## Calculated elastic constant C33 and volume per atom for crystals that contain cadmium

Below are elastic constant C33 and volume per atom for 8 crystals that contain cadmium. All values come from bond-order calculations run in LAMMPS 22 Jul 2025.

| crystal | structure | C33 (GPa) | volume per atom (Å³) |
|---|---|---|---|
| ZnCd4Te5 | R3m | 70 | 32.669 |
| Zn4CdTe5 | R3m | 88 | 28.580 |
| Cd2TeSe | P3m1 | 75 | 30.671 |
| Cd2TeSe | R3m | 72 | 30.657 |
| CdTe | wurtzite | 64 | 34.087 |
| Cd6TeSe5 | R3 | 73 | 28.482 |
| ZnCdTe2 | P3m1 | 82 | 30.706 |
| Cd5Te4Se | R3m | 67 | 32.661 |

The elastic constant C33 ranges from 64 GPa for CdTe to 88 GPa for Zn4CdTe5. A higher elastic constant C33 tends to come with a smaller volume per atom. The trend does not always hold. ZnCdTe2 has a higher elastic constant C33 than Cd2TeSe (R3m) (82 GPa against 72 GPa), yet its volume per atom is larger: 30.706 Å³ compared with 30.657 Å³. The 3 crystals that contain zinc have a mean elastic constant C33 of 80 GPa, the others one of 70 GPa.